This table holds calculated net spin moments per atom for 10 crystals of space group Pmmm. The method is PBE, and the program is FLEUR MaX-R8.1. Structural relaxation used a different method, PBEsol. The mean atomic mass is not a calculated result. It follows from the formula.

<table>
<tr><th>crystal</th><th>mean atomic mass (u)</th><th>net moment per atom (μB)</th></tr>
<tr><td>MnFe2Ni2Pt3</td><td>108.7</td><td>1.4</td></tr>
<tr><td>Fe3CoNi8</td><td>58.0</td><td>1.2</td></tr>
<tr><td>TiNbV2O8</td><td>30.9</td><td>0.2</td></tr>
<tr><td>Mn2Al4CoCu</td><td>42.5</td><td>0.5</td></tr>
<tr><td>AlFeNiRh</td><td>61.1</td><td>0.9</td></tr>
<tr><td>Fe3Ni3Pt2</td><td>91.7</td><td>1.4</td></tr>
<tr><td>Fe2Ni3Pt3</td><td>109.1</td><td>1.2</td></tr>
<tr><td>AlFePtRh</td><td>95.2</td><td>0.9</td></tr>
<tr><td>Cr3TlB4</td><td>50.5</td><td>0.1</td></tr>
<tr><td>AlFePdRh</td><td>73.0</td><td>0.8</td></tr>
</table>

Net spin moment per atom shows no steady trend down the group: AlFeNiRh 0.9 μB, AlFePdRh 0.8 μB, AlFePtRh 0.9 μB. Crystals with a higher mean atomic mass mostly have a larger net spin moment per atom as well. Against this tendency, the mean atomic mass of Fe2Ni3Pt3 exceeds that of Fe3Ni3Pt2 (109.1 u against 91.7 u), while its net spin moment per atom is smaller: 1.2 μB against 1.4 μB. The 7 crystals that contain iron have a mean net spin moment per atom of 1.1 μB. The others average 0.3 μB.